### Table of minimum direct gaps for crystals that contain magnesium

Below are the minimum direct gaps of 6 crystals that contain magnesium. The calculations used LDA as implemented in CP2K. These calculations start from structures relaxed with r2SCAN+rVV10. The mean atomic mass was obtained from the formula and is not an output of the runs.

```
crystal     structure  minimum direct gap (eV)  mean atomic mass (u)
MgCd2Sn3O6       P4mm                      0.8                    58
MgCdPb2O4        I4mm                      0.2                    77
MgCdSn2O4        P4mm                      1.4                    55
Mg3GeO4            Cm                      2.5                    26
MgCdGe2O4        P4mm                      1.9                    43
MgCdPb2O4        P4mm                      1.5                    77
```

The minimum direct gap ranges from 0.2 eV for MgCdPb2O4 (I4mm) to 2.5 eV for Mg3GeO4. Compared pair by pair, the crystal whose mean atomic mass is higher usually has the smaller minimum direct gap. The tendency does not hold for MgCdPb2O4 (P4mm) and MgCd2Sn3O6. Although MgCdPb2O4 (P4mm) has a higher mean atomic mass (77 u against 58 u), its minimum direct gap of 1.5 eV is larger than the 0.8 eV of MgCd2Sn3O6. Replacing one element down its group does not move the minimum direct gap consistently: MgCdGe2O4 1.9 eV, MgCdSn2O4 1.4 eV, MgCdPb2O4 (P4mm) 1.5 eV.